### Calculated band gaps of crystals of space group I4/mmm

Using GPAW 26.7.0 with PBEsol, we computed the band gaps of 7 crystals of space group I4/mmm, and the table reports the results. The calculations start from structures that had been relaxed with LDA. The mean atomic mass needs no calculation, since it follows from the chemical formula alone.

| crystal | mean atomic mass (u) | band gap (eV) |
|---|---|---|
| Ca2LiLaTi4O12 | 30 | 1.994 |
| Ba2SrCaTi4O12 | 39 | 1.877 |
| Ba2LiLaTi4O12 | 40 | 1.922 |
| LiLaTi4Pb2O12 | 47 | 1.968 |
| NbSi2 | 50 | 0.000 |
| NbGe2 | 79 | 0.000 |
| NbAs2 | 81 | 0.000 |

A mean band gap of 0.000 eV is found for the 3 crystals that contain niobium, compared with 1.940 eV for the rest. Crystals with a larger band gap tend to have a lower mean atomic mass, although the trend is not strict. An example that departs from the trend is LiLaTi4Pb2O12. Its band gap of 1.968 eV lies above the 1.877 eV of Ba2SrCaTi4O12, yet its mean atomic mass is higher: 47 u against 39 u.

Band gaps calculated with PBEsol are usually smaller than measured ones.